### Formation energy, effective electron mass, band gap and density of crystals that contain cadmium

The formation energy, effective electron mass, band gap and density tabulated here were calculated for 9 crystals that contain cadmium. The calculations used r2SCAN and were run in the unnamed plane-wave code.

| crystal | formation energy (eV/atom) | electron mass (mₑ) | band gap (eV) | density (g/cm³) |
|---|---|---|---|---|
| AlCd2AuSe4 (I-42m) | -0.667 | 0.092 | 0.68 | 6.000 |
| CdPbSeS (Pmm2) | -0.578 | 0.449 | 1.15 | 5.576 |
| GaInCdO4 (R3m) | -1.723 | 0.197 | 1.23 | 6.728 |
| CdCuAgSiS4 (I-4) | -0.617 | 0.209 | 1.27 | 4.444 |
| AlCd2AgSe4 (I-42m) | -0.754 | 0.131 | 1.30 | 5.253 |
| Zn3CdSeS3 (Amm2) | -0.878 | 0.169 | 1.61 | 4.620 |
| HfCd2O4 (Pbam) | -2.303 | 0.266 | 2.02 | 8.575 |
| MgCdO2 (R-3m) | -2.055 | 0.252 | 2.06 | 6.268 |
| Lu2CdSiO6 (R-3) | -2.956 | 0.402 | 3.81 | 8.473 |

Taken as a whole, the table suggests that a lower density usually accompanies a higher formation energy. An exception is AlCd2AuSe4 compared with Zn3CdSeS3: although the formation energy of AlCd2AuSe4 is higher (-0.667 eV/atom against -0.878 eV/atom), its density is higher (6.000 g/cm³ against 4.620 g/cm³).